For 10 crystals of the NiAs type, the table gives Fermi velocity, lattice parameter c and volume per atom as calculated with PBEsol in VASP.

```
crystal  mean Fermi velocity (×10⁵ m/s)  c (Å)  volume per atom (Å³)
NiAg                                3.0  8.673                  13.6
TaGe                                5.3  8.190                  16.5
InSe                                7.9  7.219                  24.7
TiGe                                3.1  6.422                  17.4
GaP                                 7.6  6.058                  16.6
NbRu                                5.0  5.409                  17.3
ZnAu                               10.8  5.379                  18.1
NbAg                                2.5  5.248                  19.6
CrN                                 3.6  5.099                   7.8
FeSb                                3.3  4.947                  16.7
```

The volume per atom is largest for InSe and smallest for CrN, at 24.7 Å³ and 7.8 Å³. No clear link between Fermi velocity and volume per atom appears in these data.